We calculated band gap and effective electron mass for 13 crystals that contain zirconium. All values come from LAK calculations carried out in VASP. The calculations start from structures that had previously been relaxed with r2SCAN.

```
crystal,band gap (eV),electron mass (mₑ)
BaSrZrTiO6 (Pm),3.03,2.4
SrZrAl2O6 (I-42m),3.32,1.2
ZrGeO4 (P-4m2),1.91,0.3
Zr2TiGeO8 (Cm),3.76,1.6
Zr3HfSe8 (P1),1.09,1.5
ZrSi2O6 (C222),5.14,0.6
Ba3Zr2HfO9 (Cmmm),4.00,0.5
Mg4ZrSnO8 (P2/m),4.50,0.5
Zr3HfS8 (Amm2),1.39,0.3
ZrHf6SnO16 (Amm2),4.92,1.1
ZrSn2Pb3O9 (Cmmm),3.27,0.3
ZrTi3Co4Sb4 (P-43m),1.24,2.0
Zr2HfGeO8 (Amm2),3.42,0.6
```

Sorting the crystals by band gap does not bring any clear order into their effective electron masses.